## Computed bulk modulus, shear modulus and density for a set of crystals of space group P4/mmm

The table lists the bulk modulus, shear modulus and density of 7 crystals of space group P4/mmm, calculated with PBE in SIESTA.

| crystal | bulk modulus (GPa) | shear modulus (GPa) | density (g/cm³) |
|---|---|---|---|
| HfTaC2 | 285 | 212 | 13.5 |
| TaCo2Rh | 252 | 138 | 12.8 |
| FeNi | 199 | 87 | 8.4 |
| ScGaN2 | 192 | 134 | 5.4 |
| Al3Cu | 94 | 49 | 4.0 |
| Mg4GeSn | 46 | 31 | 3.3 |
| SrCa2La | 22 | 12 | 3.1 |

No crystal changed position between the ordering by density and the ordering by bulk modulus. The highest density in the set belonged to HfTaC2, at 13.5 g/cm³, while SrCa2La had the lowest density, at 3.1 g/cm³.